### Volume per atom, formation energy and density across a set of crystals of space group P-43m

Below are the volume per atom, formation energy and density of 16 crystals of space group P-43m. All values were calculated with LDA using GPAW.

```
crystal	volume per atom (Å³)	formation energy (eV/atom)	density (g/cm³)
Ti4H3F5	9.157	-1.85	4.4
Hf3TiO8	10.316	-3.76	9.5
ZrHf3O8	10.534	-3.86	9.9
Hf3SnO8	10.654	-3.40	10.2
NbCu3O4	15.801	-1.08	4.6
Pt4Si3Ge5	16.889	-0.38	10.1
Mg4Ni3AgSb4	18.417	-0.42	6.5
Lu3YNi4Sb4	19.194	-0.96	9.6
Ge3P4	19.340	0.02	4.2
Hf4CoIr3Sb4	19.409	-0.89	13.1
VCu3Se4	20.119	-0.45	5.8
TaCu3Se4	20.554	-0.29	6.9
NbCu3Se4	20.945	-0.48	5.9
Ga4SbP3	21.804	-0.28	4.7
Hg4SeS3	25.480	-0.27	8.0
Mg4Te3Se	30.325	-0.93	3.8
```

Where the volume per atom is larger, the formation energy is usually higher too. The trend does not hold for Mg4Te3Se compared with Ge3P4. With 30.325 Å³ against 19.340 Å³, Mg4Te3Se has the larger volume per atom, but its formation energy of −0.93 eV/atom is lower than that of Ge3P4, which is 0.02 eV/atom. The same happens with Hf4CoIr3Sb4 and Pt4Si3Ge5. At 19.409 Å³, Hf4CoIr3Sb4 has the larger volume per atom (16.889 Å³ for Pt4Si3Ge5), and still its formation energy of −0.89 eV/atom is lower than the −0.38 eV/atom found for Pt4Si3Ge5. Along VCu3Se4 20.119 Å³, NbCu3Se4 20.945 Å³, TaCu3Se4 20.554 Å³, where only one element moves down its group, the volume per atom shows no steady trend.